For 9 germanium-doped crystals, we worked out the change in volume per atom, substitution energy and distance to the site's neighbours. The method was PET-OMat-S+D3(BJ), and the program was UPET 0.3.1. The table shows the values.

| crystal | crystal structure | defect | change in volume (%) | substitution energy (eV) | mean distance to neighbours (Å) |
|---|---|---|---|---|---|
| Si4SnC5 | R3m | Ge-doped, cell of 40 atoms | -1.7 | -1.80 | 1.95 |
| InBP2 | P-4m2 | Ge-doped, cell of 32 atoms | 3.7 | -0.26 | 2.44 |
| AlBP2 | P3m1 | Ge-doped, cell of 36 atoms | 3.2 | -0.07 | 2.39 |
| InAlN2 | Pmc2_1 | Ge-doped, +0.8% biaxial strain in the (001) plane, cell of 32 atoms | -1.0 | 0.20 | 1.94 |
| AlGa2SbAs2 | Cm | Ge-doped, cell of 36 atoms | -1.2 | 0.36 | 2.44 |
| Ga6SbAs5 | R3 | Ge-doped, cell of 24 atoms | 0.8 | 1.06 | 2.52 |
| AlGaIn2P4 | P3m1 | Ge-doped, cell of 32 atoms | 0.2 | 1.43 | 2.42 |
| HgTe | zinc blende | Ge-doped, cell of 54 atoms | -0.6 | 1.44 | 2.57 |
| TaNbP2 | Imm2 | Ge-doped, cell of 36 atoms | 0.6 | 1.89 | 2.58 |

The largest distance to the site's neighbours belongs to Ge-doped TaNbP2, with 2.58 Å. The smallest distance to the site's neighbours belongs to Ge-doped InAlN2, with 1.94 Å. There is a trend in the table. Crystals with a larger distance to the site's neighbours tend to have a higher substitution energy. Ge-doped InBP2 does not fit the trend when compared with Ge-doped InAlN2. It has the larger distance to the site's neighbours of the two (2.44 Å and 1.94 Å). However, its substitution energy is lower (-0.26 eV and 0.20 eV). Ge-doped InBP2 and Ge-doped AlGaIn2P4 have almost the same distance to the site's neighbours, 2.44 Å and 2.42 Å. But their substitution energy is clearly different: -0.26 eV for Ge-doped InBP2 and 1.43 eV for Ge-doped AlGaIn2P4. The defect energies are for neutral defects. Atoms are exchanged with the pure elements.